For 6 crystals that contain arsenic, the table gives density of states near the Fermi level and Fermi velocity as calculated with RPBE in GPAW 26.7.0. The crystal structures were relaxed beforehand with another method, PBEsol. Unlike the other columns, the mean atomic mass comes from the formula, not from the calculations.

| crystal | DOS within 0.2 eV of the Fermi level (states/eV per atom) | mean Fermi velocity (×10⁵ m/s) | mean atomic mass (u) |
|---|---|---|---|
| NbMoAs2 (P-3m1) | 0.450 | 4.2 | 85 |
| CaHfAs2 (R-3m) | 0.151 | 6.2 | 92 |
| GaInAsN (P3m1) | 0.304 | 4.3 | 68 |
| GaSbAs2 (P-4m2) | 0.452 | 5.5 | 85 |
| NbAs (WC type) | 0.195 | 3.3 | 84 |
| Cu2AsBr (P3m1) | 0.325 | 5.3 | 70 |

GaSbAs2 shows the highest density of states near the Fermi level here (0.452 states/eV per atom), CaHfAs2 the lowest (0.151 states/eV per atom). The mean atomic mass does not follow the density of states near the Fermi level in any clear way across these crystals.